Crystals that contain selenium, computed volume per atom, formation energy and band gap

For 16 crystals that contain selenium, the volume per atom, formation energy and band gap were calculated in Quantum ESPRESSO with vdW-DF3-opt1. The results are tabulated here.

| crystal | volume per atom (Å³) | formation energy (eV/atom) | band gap (eV) |
|---|---|---|---|
| HgSe (P3_221) | 25.873 | -0.16 | 0.6 |
| Ga4SiGeSe2 (I-4) | 23.326 | -0.27 | 0.6 |
| ZnSe (P6_222) | 20.319 | -0.53 | 0.5 |
| MgAg2GeSe4 (I-4) | 25.190 | -0.44 | 0.4 |
| Pb2TeSe (Pmn2_1) | 31.518 | -0.45 | 0.4 |
| CdSe (P3_221) | 24.485 | -0.49 | 0.3 |
| ZrSeS (P2/m) | 23.460 | -1.55 | 0.2 |
| Sn2TeSe (Pmn2_1) | 29.101 | -0.36 | 0.2 |
| Ga2GeSe (I-42d) | 23.617 | -0.29 | 0.2 |
| Zr2TeSeS2 (P2/m) | 24.919 | -1.42 | 0.0 |
| CdSn4Se5 (I4/m) | 26.046 | -0.49 | 0.0 |
| AgAu2PSe4 (I-42m) | 24.523 | 0.07 | 0.0 |
| HgSe (zinc blende) | 29.377 | -0.14 | 0.0 |
| Cd2TeSe (P4/nmm) | 24.978 | -0.35 | 0.0 |
| Cu2AgPSe4 (I-42m) | 21.499 | -0.10 | 0.0 |
| Zr2TeSeS2 (Pm) | 24.961 | -1.42 | 0.0 |

Sorting by the volume per atom gives no recognizable order in the formation energy. Of all entries, AgAu2PSe4 shows the highest formation energy (0.07 eV/atom) and ZrSeS the lowest formation energy (-1.55 eV/atom).